This entry covers 7 crystals of space group Imm2 that contain phosphorus. Their Poisson's ratio, mean nearest-neighbour distance and estimated Vickers hardness come from PET-MAD-S 1.6 calculations run in UPET 0.3.1.

```
crystal	Poisson's ratio	mean nearest-neighbour distance (Å)	estimated Vickers hardness (GPa)
AlGa2As2P	0.2431	2.402	6.43
Al5As4P	0.2530	2.427	6.24
Al3AsP2	0.2503	2.385	6.79
Ga3AsP2	0.2369	2.374	6.93
Ga2InSbP2	0.2674	2.445	5.17
Ga4InSb3P2	0.2527	2.482	5.00
Ga3As2P	0.2362	2.395	6.47
```

Of all the crystals listed, Ga2InSbP2 comes out with the highest Poisson's ratio (0.2674), while Ga3As2P has the lowest (0.2362). In general, where the Poisson's ratio is higher, the mean nearest-neighbour distance is larger too, with some exceptions. Al5As4P and Ga4InSb3P2 go against this: Al5As4P has a Poisson's ratio of 0.2530 and Ga4InSb3P2 one of 0.2527, but the mean nearest-neighbour distance is 2.427 Å for Al5As4P and 2.482 Å for Ga4InSb3P2, so that of Al5As4P is smaller.